# Effective hole mass and formation energy for a set of crystals of space group R3m

The table below lists the effective hole mass and formation energy of 12 crystals of space group R3m, all of which were calculated with PBEsol in VASP.

| crystal | hole mass (mₑ) | formation energy (eV/atom) |
|---|---|---|
| Be4CdS5 | 0.71 | −0.9103 |
| MgBe3HgS5 | 0.75 | −0.8504 |
| Zn2Cd2Te3Se | 0.18 | −0.4216 |
| ZnPbTeSe | 0.51 | −0.3154 |
| Zn3In2O6 | 0.70 | −1.4978 |
| YNbNi2Sn2 | 0.82 | −0.5671 |
| Zn4PbSe5 | 0.42 | −0.5541 |
| B5Sb4As | 0.21 | 0.3311 |
| Cs2CdPbBr3Cl3 | 0.56 | −1.4637 |
| Mg2Cd5S7 | 0.45 | −0.8441 |
| Zn4HgTe5 | 0.15 | −0.3348 |
| SrAlInO4 | 6.29 | −2.3452 |

On the whole, crystals with a higher formation energy tend to have a smaller effective hole mass, although the trend is not without exceptions. This tendency does not hold everywhere. YNbNi2Sn2 has a higher formation energy than Cs2CdPbBr3Cl3 (−0.5671 eV/atom against −1.4637 eV/atom), yet its effective hole mass of 0.82 mₑ is larger than the 0.56 mₑ of Cs2CdPbBr3Cl3. The effective hole mass ranges from 0.15 mₑ for Zn4HgTe5 up to 6.29 mₑ for SrAlInO4.